## Table of calculated density, mean nearest-neighbour distance, formation energy and density of states near the Fermi level: crystals that contain nickel

The density, mean nearest-neighbour distance, formation energy and density of states near the Fermi level of 11 crystals that contain nickel are listed in the table below. All values were calculated with PBEsol in VASP.

| crystal | density (g/cm³) | mean nearest-neighbour distance (Å) | formation energy (eV/atom) | DOS within 0.2 eV of the Fermi level (states/eV per atom) |
|---|---|---|---|---|
| NiCu5AgPt (Pmm2) | 11.396 | 2.518 | 0.00 | 0.5 |
| Ni7Pt (Fm-3m) | 11.349 | 2.503 | -0.02 | 1.6 |
| Ni3Sn (P6_3/mmc) | 9.845 | 2.532 | -0.23 | 0.6 |
| TaNi2Si2 (I4/mmm) | 9.347 | 2.335 | -0.58 | 0.5 |
| Hf2Ni2Si3Ge (Pm) | 8.827 | 2.435 | -0.45 | 0.5 |
| GaNi2Sb (Pmn2_1) | 8.689 | 2.419 | -0.29 | 0.3 |
| In2Ni3Ag (P6/mmm) | 8.669 | 2.584 | 0.03 | 0.8 |
| TmNiP (half-Heusler) | 8.568 | 2.534 | -0.79 | 3.0 |
| BaNiPdAs2 (I-4m2) | 7.335 | 2.637 | -0.68 | 0.7 |
| ZnNiB (Pmn2_1) | 7.119 | 2.060 | 0.01 | 0.3 |
| CoNiMoSi6 (P3m1) | 5.166 | 2.304 | -0.36 | 0.3 |

A similar mean nearest-neighbour distance does not imply a similar density of states near the Fermi level, as shown by NiCu5AgPt (2.518 Å, 0.5 states/eV per atom) and Ni7Pt (2.503 Å, 1.6 states/eV per atom). In most cases, the density of states near the Fermi level is higher where the mean nearest-neighbour distance is larger. The tendency does not hold for Ni3Sn and Ni7Pt. With a mean nearest-neighbour distance of 2.532 Å, Ni3Sn exceeds Ni7Pt (2.503 Å), but its density of states near the Fermi level, 0.6 states/eV per atom, is lower than that of Ni7Pt, 1.6 states/eV per atom.